Volume per atom and density for a set of crystals that contain gallium

Here are calculated values for 15 crystals that contain gallium, covering volume per atom and density, obtained with PET-OMat-S using UPET 0.3.1.

```
crystal      structure  volume per atom (Å³)  density (g/cm³)
GaNi5Hg4          P4/m                  15.1            12.85
Ga2Fe3Ag3         Pmmm                  15.0             8.75
AlGaNiRu          P4mm                  13.0             8.17
Ti2GaFe3      P6_3/mmc                  13.2             6.97
V3Mn3Ga2N2       P-4m2                  11.6             6.93
Y3Sc3GaN7          R3m                  12.6             5.35
GaB5As6             Cm                  15.4             5.14
Cr2AlGaO6           R3                   9.8             5.00
Ga4InSb3P2         R3m                  27.4             4.98
Al2GaIn2Sb5         Cm                  32.5             4.91
SrGaCuP2         I-4m2                  19.5             4.82
ScGaP            P-62m                  17.4             4.65
Al4GaInSb6        P3m1                  31.2             4.54
Al2GaIn5S8          C2                  24.8             4.00
Al3Ga2InP6          Cm                  21.7             3.32
```

Of all the entries, GaNi5Hg4 shows the highest density (12.85 g/cm³) and Al3Ga2InP6 the lowest (3.32 g/cm³). The density and the volume per atom broadly run against each other here: where the first is higher, the second is usually smaller. This does not hold for GaNi5Hg4 and Cr2AlGaO6: the density of GaNi5Hg4 is higher (12.85 g/cm³ compared with 5.00 g/cm³), but its volume per atom is larger, 15.1 Å³ against 9.8 Å³. Compared with Cr2AlGaO6, the crystal GaNi5Hg4 has more volume per atom, yet it is denser. This comes down to atomic mass: the mean is 117 u for GaNi5Hg4 and 30 u for Cr2AlGaO6, and because density is mean atomic mass divided by volume per atom, the heavier atoms more than make up for the larger volume.